Maximum atomic spin moment and gap between filled and empty levels of phosphorus-doped crystals that contain oxygen

The table below gives the maximum atomic spin moment and gap between filled and empty levels for 7 phosphorus-doped crystals that contain oxygen, all of them calculated with PBEsol in VASP.

```
crystal    crystal structure                                                                defect  max. spin moment of an atom (μB)  gap between filled and empty levels (eV)
CeO2                fluorite                                             P-doped, cell of 24 atoms                              0.25                                       0.0
LiAlO2                  R-3m  P-doped, −0.75% biaxial strain in the (0001) plane, cell of 28 atoms                              0.31                                       0.0
Mg3GaInO6                R3m                                             P-doped, cell of 33 atoms                              0.32                                       0.0
LuScSi2O7                 C2                                             P-doped, cell of 33 atoms                              0.33                                       0.9
SiO2                      C2                                             P-doped, cell of 24 atoms                              0.37                                       1.2
Si2SnO6                   C2                                             P-doped, cell of 36 atoms                              0.37                                       1.1
Cr2O3                   R-3c                                             P-doped, cell of 40 atoms                              2.59                                       0.3
```

I find a mean gap between filled and empty levels of 1.1 eV for the 3 crystals that contain silicon, and of 0.1 eV for the rest. As a rule, though not without exception, a crystal with a larger gap between filled and empty levels also has a larger maximum atomic spin moment here. An exception is P-doped SiO2: its gap between filled and empty levels of 1.2 eV is larger than that of P-doped Cr2O3 (0.3 eV), but its maximum atomic spin moment is smaller, 0.37 μB compared with 2.59 μB.